For 11 crystals that contain sulfur, the Grüneisen parameter and linear thermal expansion coefficient at 300 K were computed with PET-OMAD-S. The program used was UPET. The table summarises the results.

| crystal | structure | Grüneisen parameter at 300 K | linear thermal expansion at 300 K (×10⁻⁶/K) |
|---|---|---|---|
| Sr4SeS3 | Pm-3m | 1.509 | 15 |
| Hf2SiGeS2 | P-4m2 | 1.501 | 8 |
| Na3ScIn2S6 | C2/m | 1.496 | 19 |
| SrCaS2 | P4/mmm | 1.489 | 14 |
| OsS2 | Pnnm | 1.385 | 6 |
| K4Li4TeS3 | I4mm | 1.315 | 29 |
| Be2CdS3 | I-4m2 | 0.781 | 6 |
| MgZnSeS | R3m | 0.740 | 7 |
| MgZn2Se2S | I-4m2 | 0.691 | 7 |
| Cd4Te3S | Cm | 0.457 | 4 |
| Na3Lu2YS6 | C2/m | 0.385 | 5 |

Of the crystals in the table, K4Li4TeS3 has the largest linear thermal expansion coefficient at 300 K, 29 ×10⁻⁶/K, and Cd4Te3S has the smallest, 4 ×10⁻⁶/K. The table suggests a connection between linear thermal expansion coefficient at 300 K and Grüneisen parameter. Crystals with a larger linear thermal expansion coefficient at 300 K usually show a larger Grüneisen parameter as well. The trend does not hold for K4Li4TeS3 and Hf2SiGeS2. Although the linear thermal expansion coefficient at 300 K of K4Li4TeS3 is larger (29 ×10⁻⁶/K compared with 8 ×10⁻⁶/K), its Grüneisen parameter of 1.315 is smaller than the 1.501 of Hf2SiGeS2.